**Table of effective hole mass and effective electron mass for crystals that contain indium**

Listed below are 9 crystals that contain indium with their effective hole mass and effective electron mass. These are calculated values, obtained with RPBE in SIESTA. The calculations used crystal structures that had previously been relaxed with PBE.

| crystal | hole mass (mₑ) | electron mass (mₑ) |
|---|---|---|
| InTlSe2 (I4/mcm) | 0.57 | 0.40 |
| GaInTl2Se4 (I-42m) | 0.63 | 0.39 |
| YSc4Al2InN8 (Cm) | 2.46 | 0.37 |
| Sc5InN6 (C2/m) | 0.48 | 0.33 |
| Sc3InN4 (P-6m2) | 0.30 | 0.25 |
| YAl2In2N5 (Cm) | 1.55 | 0.23 |
| Al3GaIn2N6 (P31m) | 0.49 | 0.18 |
| Al2In4As3P3 (P3m1) | 0.16 | 0.06 |
| In5AsP4 (Imm2) | 0.10 | 0.04 |

The effective electron mass is largest for InTlSe2 and smallest for In5AsP4, at 0.40 mₑ and 0.04 mₑ. There is a general tendency for the effective electron mass to be larger where the effective hole mass is larger. An exception can be seen in YSc4Al2InN8, whose effective hole mass (2.46 mₑ) is larger than that of InTlSe2 (0.57 mₑ), while its effective electron mass (0.37 mₑ) is smaller than that of InTlSe2 (0.40 mₑ). Another exception is YAl2In2N5, whose effective hole mass of 1.55 mₑ is larger than that of Sc5InN6 (0.48 mₑ), while its effective electron mass (0.23 mₑ) is nonetheless smaller than the value for Sc5InN6 (0.33 mₑ).

I should add that these calculations say nothing about whether every one of these crystals can be made. Some are known only on paper.